The following table gives the maximum shift of a host atom, defect formation energy and outward shift of the neighbours of 9 carbon vacancies in crystals that contain carbon. The values are results of PBEsol calculations carried out in VASP 6.6.1.

```
crystal    crystal structure                                               defect  max. shift of a host atom (Å)  defect formation energy (eV)  mean outward shift of neighbours (Å)
Zr2AlC              P6_3/mmc                          C vacancy, cell of 31 atoms                          0.063                          2.95                                  0.06
Hf2CN                   R-3m                          C vacancy, cell of 31 atoms                          0.064                          1.75                                  0.06
HfC                rock salt                          C vacancy, cell of 31 atoms                          0.075                          1.40                                  0.07
Zr2Hf2C3N                R3m           C vacancy (next to 6 Hf), cell of 31 atoms                          0.080                          1.93                                  0.07
SiC                      R3m            C vacancy (site 5 of 5), cell of 39 atoms                          0.082                          3.86                                  0.01
TiNbC2                  R-3m                          C vacancy, cell of 27 atoms                          0.102                          0.32                                  0.09
Si3SnC4                 P3m1            C vacancy (site 2 of 4), cell of 31 atoms                          0.121                          0.11                                 -0.06
Si2GeSnC2                 Cm  C vacancy (next to 3 Si and 1 Sn), cell of 35 atoms                          0.682                          0.92                                 -0.14
AlInTeC                  R3m                          C vacancy, cell of 27 atoms                          0.731                         -0.18                                 -0.73
```

The maximum shift of a host atom and the defect formation energy broadly run against each other: crystals whose maximum shift of a host atom is larger mostly have a lower defect formation energy. A departure from this is found for the C vacancy in SiC and the C vacancy in Hf2CN. Although the maximum shift of a host atom of the C vacancy in SiC is larger (0.082 Å versus 0.064 Å), its defect formation energy is higher (3.86 eV versus 1.75 eV). The C vacancy in AlInTeC shows the largest maximum shift of a host atom in the table (0.731 Å), the C vacancy in Zr2AlC the smallest (0.063 Å).

The defects considered carry no charge. Their energies are stated for atoms exchanged with the pure elements.